The table below covers 10 crystals of space group Pmn2_1. Its columns give the mean nearest-neighbour distance and formation energy. None of these values was measured. They come from PET-MAD-S 1.6 calculations in UPET 0.3.1. Mean atomic mass comes straight from the chemical formula, not from the calculations.

```
crystal     mean atomic mass (u)  mean nearest-neighbour distance (Å)  formation energy (eV/atom)
LiAgF2                        38                                 1.97                     -2.1264
CsPbIBr2                     125                                 3.18                     -1.5283
TiNbB2                        41                                 2.11                     -0.9194
Sr2LiInSb2                    90                                 3.05                     -0.8854
IrPS                          85                                 2.26                     -0.8358
ScNbB2                        40                                 2.13                     -0.7664
GaCd2AgS4                     66                                 2.38                     -0.7484
Hf2SiC                        99                                 2.36                     -0.6097
GaInAsP                       73                                 2.43                     -0.4148
Ti2SiSn                       61                                 2.61                     -0.4056
```

In most cases a higher mean atomic mass goes with a larger mean nearest-neighbour distance. The tendency does not always hold. For IrPS the mean atomic mass is 85 u, for Ti2SiSn it is 61 u. The mean nearest-neighbour distance of IrPS is 2.26 Å, which is smaller than the 2.61 Å of Ti2SiSn.